Density of states near the Fermi level, formation energy, volume per atom and density of crystals of four elements

Calculations with PBEsol in GPAW give the density of states near the Fermi level, formation energy, volume per atom and density of the 10 crystals of four elements listed in the table below.

<table>
<tr><th>crystal</th><th>structure</th><th>DOS within 0.2 eV of the Fermi level (states/eV per atom)</th><th>formation energy (eV/atom)</th><th>volume per atom (Å³)</th><th>density (g/cm³)</th></tr>
<tr><td>TaNb3As2N2</td><td>Cm</td><td>0.201</td><td>−0.70</td><td>13.9</td><td>9.55</td></tr>
<tr><td>Ta2NbPN2</td><td>Pm</td><td>0.243</td><td>−0.97</td><td>13.1</td><td>10.84</td></tr>
<tr><td>Hf2TaC2N</td><td>P-3m1</td><td>0.251</td><td>−1.25</td><td>11.6</td><td>13.78</td></tr>
<tr><td>LuCoCuP2</td><td>I-4m2</td><td>0.298</td><td>−0.84</td><td>13.5</td><td>8.84</td></tr>
<tr><td>Ta2NbMoP4</td><td>P3m1</td><td>0.316</td><td>−0.97</td><td>15.2</td><td>9.22</td></tr>
<tr><td>MgGeAsP</td><td>R3m</td><td>0.354</td><td>−0.08</td><td>23.7</td><td>3.56</td></tr>
<tr><td>AlInB2Sb4</td><td>P222</td><td>0.379</td><td>0.56</td><td>20.4</td><td>6.60</td></tr>
<tr><td>Nb4VC2N3</td><td>P-6m2</td><td>0.495</td><td>−0.89</td><td>10.4</td><td>7.77</td></tr>
<tr><td>AuPb2SbTe5</td><td>P3m1</td><td>0.635</td><td>−0.15</td><td>29.7</td><td>8.51</td></tr>
<tr><td>Fe2NiMo2Si4</td><td>P3m1</td><td>0.823</td><td>−0.14</td><td>13.7</td><td>6.40</td></tr>
</table>

On the whole, the density of states near the Fermi level is lower where the density is higher. This is a tendency, not a strict law. One departure from the rule is found in AuPb2SbTe5, whose density of 8.51 g/cm³ is higher than the 3.56 g/cm³ of MgGeAsP, while its density of states near the Fermi level of 0.635 states/eV per atom is higher than the 0.354 states/eV per atom of MgGeAsP.